Computed values for films with (001) faces: surface energy and band gap

The table below lists the surface energy and band gap of 6 films with (001) faces, all calculated with r2SCAN+D3(BJ) in the unnamed plane-wave code.

```
crystal	crystal structure	film	surface energy (J/m²)	band gap (eV)
HfO2(001)	P2_1/c	7.9 Å	1.8	4.7
SiO2(001)	rutile	6.7 Å	3.3	3.3
Ca2PN3(001)	Cmce	16.8 Å	1.5	3.0
TiSi2(001)	Fddd	10.6 Å	2.4	0.0
InAu3Sb2(001)	I4/mmm	8.6 Å	0.5	0.0
RuP3(001)	P-1	10.9 Å	2.2	0.0
```

Between the surface energy and the band gap no clear relation can be seen in this table.